## Crystals of three elements, calculated band gap and effective hole mass

For 14 crystals of three elements, band gap and effective hole mass were calculated with LDA using PySCF and are tabulated below. Structures were relaxed beforehand with PBE+D3(BJ).

| crystal | structure | band gap (eV) | hole mass (mₑ) |
|---|---|---|---|
| SiPbN2 | P3m1 | 0.67 | 0.425 |
| Al4Se3S | P3m1 | 1.12 | 0.419 |
| MoTeSe | Pmma | 0.59 | 1.358 |
| HgIBr | P-4m2 | 0.73 | 0.455 |
| Sn4SeS7 | Pm | 0.69 | 0.711 |
| WMo3S8 | Pmm2 | 0.73 | 0.680 |
| TaReS4 | Pm | 0.52 | 0.678 |
| W2TeSe3 | P2_1/m | 0.63 | 0.843 |
| W4Se5S3 | Pm | 0.78 | 0.678 |
| Ga3InS4 | P3m1 | 0.99 | 0.307 |
| Hf3TeS5 | R3 | 0.51 | 0.362 |
| Sn3Se5S | P3m1 | 0.30 | 0.507 |
| BiBrO | P4/nmm | 1.89 | 0.995 |
| BiTeCl | P6_3mc | 1.04 | 0.587 |

Band gap and effective hole mass show no clear relation in this table. The largest effective hole mass belongs to MoTeSe, at 1.358 mₑ. The smallest effective hole mass belongs to Ga3InS4, at 0.307 mₑ.